Each row of the table is one of 9 point defects in crystals that contain silicon, and the columns give the change in volume per atom and distance to the site's neighbours. These numbers were not measured but calculated, with PBE in VASP.

| crystal | crystal structure | defect | change in volume (%) | mean distance to neighbours (Å) |
|---|---|---|---|---|
| PtSi | Pnma | 12.5% Sb | 5.205 | 2.799 |
| WSi2 | P6_222 | 5.56% Sb | 3.126 | 2.742 |
| SiC | P6_3mc | 12.5% B | 2.527 | 2.018 |
| Si4Ge3Sn | Pm | 8.33% Bi | 2.303 | 2.718 |
| Si3GeSn4 | Pmm2 | 16.7% As | 1.783 | 2.647 |
| VSi2 | P6_422 | 16.7% Ti | 1.759 | 2.613 |
| Si3Sn | P3m1 | Sb-doped, cell of 36 atoms | -0.011 | 2.602 |
| Si7GeC8 | P3m1 | 4.76% P | -0.377 | 1.836 |
| HfPtSi | half-Heusler | 12.5% Co | -1.718 | 2.524 |

As a rule, crystals with a larger distance to the site's neighbours also have a larger change in volume per atom, though the rule does not hold in every case. One exception is given by VSi2 with 16.7% Ti and SiC with 12.5% B, with values of distance to the site's neighbours of 2.613 Å and 2.018 Å and values of change in volume per atom of 1.759 % and 2.527 %. Here the crystal with the larger distance to the site's neighbours, VSi2 with 16.7% Ti, has the smaller change in volume per atom. Of all the crystals in the table, PtSi with 12.5% Sb has the largest distance to the site's neighbours, at 2.799 Å, and Si7GeC8 with 4.76% P has the smallest distance to the site's neighbours, at 1.836 Å.